**Calculated longitudinal speed of sound, shear modulus and maximum zone-centre phonon frequency without LO shift for crystals that contain lanthanum**

Here are longitudinal speed of sound, shear modulus and maximum zone-centre phonon frequency without LO shift for 12 crystals that contain lanthanum. Every value was calculated with HSE06, using the unnamed code.

| crystal | longitudinal speed of sound (km/s) | shear modulus (GPa) | max. phonon at Γ, no LO shift (cm⁻¹) |
|---|---|---|---|
| La2CuPd (P4/mmm) | 3.34 | 17.3 | 117 |
| La2CdCu (P4/mmm) | 3.27 | 19.9 | 110 |
| La2CuAg (P4/mmm) | 3.36 | 21.4 | 107 |
| La2CuAu (P4/mmm) | 3.25 | 23.9 | 113 |
| La3YO (Pm-3m) | 3.82 | 27.8 | 262 |
| La4TeSO4 (Cmmm) | 4.28 | 28.4 | 546 |
| La3GaO (Pm-3m) | 4.40 | 42.3 | 372 |
| La3InO (Pm-3m) | 4.29 | 42.6 | 339 |
| LaWO4 (Cmmm) | 5.80 | 56.0 | 812 |
| LaAlGa (P-6m2) | 5.20 | 56.1 | 335 |
| LaZnSi (P6_3/mmc) | 5.35 | 62.5 | 327 |
| La2TaN3O (Immm) | 6.33 | 104.4 | 658 |

- Crystals with a higher maximum zone-centre phonon frequency without LO shift mostly have a higher longitudinal speed of sound as well, though not in every case.
- Against the tendency, La4TeSO4 and LaZnSi stand the other way round in longitudinal speed of sound: La4TeSO4 has the higher maximum zone-centre phonon frequency without LO shift (546 cm⁻¹ vs. 327 cm⁻¹), but a longitudinal speed of sound of 4.28 km/s, which is lower than 5.35 km/s.
- The 4 crystals that contain copper have a mean maximum zone-centre phonon frequency without LO shift of 112 cm⁻¹, the others one of 456 cm⁻¹.